Calculations with PET-OMat-S+D3(BJ) in UPET supply the formation energy and volume per atom of 10 crystals that contain potassium, and these values make up the table below. The column of mean atomic masses is derived from the formulas and not from the calculations.

| crystal | formation energy (eV/atom) | volume per atom (Å³) | mean atomic mass (u) |
|---|---|---|---|
| KBaI3 (P4/mbm) | −1.845 | 53.37 | 111.43 |
| KAlTe2 (I4/mcm) | −0.782 | 30.99 | 80.32 |
| CsKPb2Cl6 (P4/mmm) | −1.723 | 35.93 | 79.91 |
| KLaBrN (R3m) | −1.534 | 24.91 | 67.98 |
| CsKSn2Cl6 (P4/mmm) | −1.673 | 34.00 | 62.21 |
| K3HI2 (P4/mmm) | −1.131 | 41.46 | 62.02 |
| K2BrCl (R-3m) | −2.113 | 33.02 | 48.39 |
| K2PdCl4 (P4/mmm) | −1.619 | 28.64 | 46.63 |
| K4NiPtH4 (P4/mmm) | −0.171 | 19.11 | 41.42 |
| KH2N (P4_2/ncm) | −0.467 | 12.44 | 13.78 |

The formation energy is highest for K4NiPtH4, which reaches −0.171 eV/atom, and lowest for K2BrCl, which has −2.113 eV/atom. The formation energy and the volume per atom tend to move in opposite directions: where the formation energy is higher, the volume per atom is mostly smaller. One exception is K3HI2. Its formation energy of −1.131 eV/atom exceeds the −2.113 eV/atom of K2BrCl, while its volume per atom, at 41.46 Å³, is larger than that of K2BrCl, at 33.02 Å³. The mean formation energy is −0.590 eV/atom among the 3 crystals that contain hydrogen and −1.613 eV/atom among the rest.